### Calculated work function and density of states near the Fermi level of films with (11-20) faces

For 10 films with (11-20) faces, the work function and density of states near the Fermi level were calculated with RPBE, using GPAW, and the results are collected in the following table. The calculations were performed on structures previously relaxed with PBE.

| crystal | crystal structure | film | work function (eV) | DOS within 0.2 eV of the Fermi level (states/eV per atom) |
|---|---|---|---|---|
| AuSbTe2(11-20) | R3m | 8.3 Å | 4.925 | 0.577 |
| Si3C(11-20) | R3m | 6.8 Å | 4.684 | 0.256 |
| NiAuSn2(11-20) | P-3m1 | 10.4 Å | 4.361 | 0.604 |
| TaSiC2(11-20) | P6_3mc | 4.8 Å | 4.050 | 0.269 |
| ScVC2(11-20) | R-3m | 4.6 Å | 3.786 | 0.576 |
| LiPt(11-20) | WC type | 8.3 Å | 3.672 | 0.532 |
| TiMoC(11-20) | P3m1 | 7.5 Å | 3.383 | 0.786 |
| HfMoC(11-20) | P3m1 | 4.7 Å | 3.261 | 0.628 |
| HfGa(11-20) | WC type | 6.2 Å | 3.146 | 0.640 |
| BaZrO2(11-20) | R3m | 3.7 Å | 2.048 | 0.668 |

Of the crystals listed, AuSbTe2(11-20) has the largest work function (4.925 eV), while BaZrO2(11-20) has the smallest work function (2.048 eV). As a rule, though not without exceptions, the density of states near the Fermi level is lower for those crystals whose work function is larger. Exceptions do occur. For AuSbTe2(11-20), a work function of 4.925 eV is found together with a density of states near the Fermi level of 0.577 states/eV per atom, and for TaSiC2(11-20), a work function of 4.050 eV together with a density of states near the Fermi level of 0.269 states/eV per atom. Thus AuSbTe2(11-20) has the larger work function, but its density of states near the Fermi level is higher.